## Crystals of space group R3 that contain oxygen: effective electron mass, lattice parameter a, formation energy and density

For 6 crystals of space group R3 that contain oxygen, we calculated the effective electron mass, lattice parameter a, formation energy and density. The calculations used PBE+D3(BJ) and were carried out in SIESTA 5.4.2.

```
crystal     electron mass (mₑ)  a (Å)  formation energy (eV/atom)  density (g/cm³)
Mg2SiGeO6                0.391  4.908                       -2.46             4.29
MgZnSiGeO6               0.320  4.916                       -2.17             4.96
Al2GaInO6                0.282  5.074                       -2.37             5.55
MgZnGe2O6                0.256  5.039                       -1.86             5.40
ZnCdSiGeO6               0.242  5.009                       -1.81             5.97
Cd2SiGeO6                0.221  5.070                       -1.75             6.28
```

Al2GaInO6 has the largest lattice parameter a in the table. The smallest belongs to Mg2SiGeO6. As a rule, the lattice parameter a is larger where the density is higher.

ZnCdSiGeO6 and Al2GaInO6 go against this tendency. ZnCdSiGeO6 has the higher density, 5.97 g/cm³ against 5.55 g/cm³. Yet its lattice parameter a is smaller, 5.009 Å against 5.074 Å. The mean lattice parameter a comes to 4.954 Å for the 3 crystals that contain magnesium. It comes to 5.051 Å for all the others.